Calculated bulk modulus and elastic constant C44 for crystals of three elements

So what we're looking at is bulk modulus and elastic constant C44 for 17 crystals of three elements, all calculated with PBE+D3 in CP2K.

```
crystal  structure  bulk modulus (GPa)  C44 (GPa)
SiSnC2         R3m               132.5       62.8
LuBiO3        P3m1               129.4       57.9
B4SbAs3      P-43m               119.0      130.7
Al2PN          R3m               111.9       55.3
In2BP3       I-4m2                80.0       44.9
Al3AsP2       P3m1                79.0       40.5
Al2AsP         R3m                76.8       39.3
AlInP2         R3m                72.1       33.0
Al2SbAs        R3m                59.0       30.8
LiSbS2        R-3m                48.1       27.3
ZnCdTe2       P3m1                43.0       13.2
Ca4SbAs       I4mm                37.2       26.3
Ca4BiAs       I4mm                35.2       24.6
H4NF        P6_3mc                34.6        4.9
CuAg3I4      P-43m                33.2        6.7
SnPbBr6         R3                13.5        7.3
Rb2IBr      P4/mmm                12.9        4.5
```

For elastic constant C44, the two ends are B4SbAs3 at 130.7 GPa and Rb2IBr at 4.5 GPa. Now compare bulk modulus with elastic constant C44: crystals with a higher bulk modulus mostly have a higher elastic constant C44 too. If you compare H4NF with SnPbBr6, it goes against the trend. H4NF has the higher bulk modulus (34.6 GPa against 13.5 GPa), and still its elastic constant C44 (4.9 GPa) is lower than that of SnPbBr6 (7.3 GPa).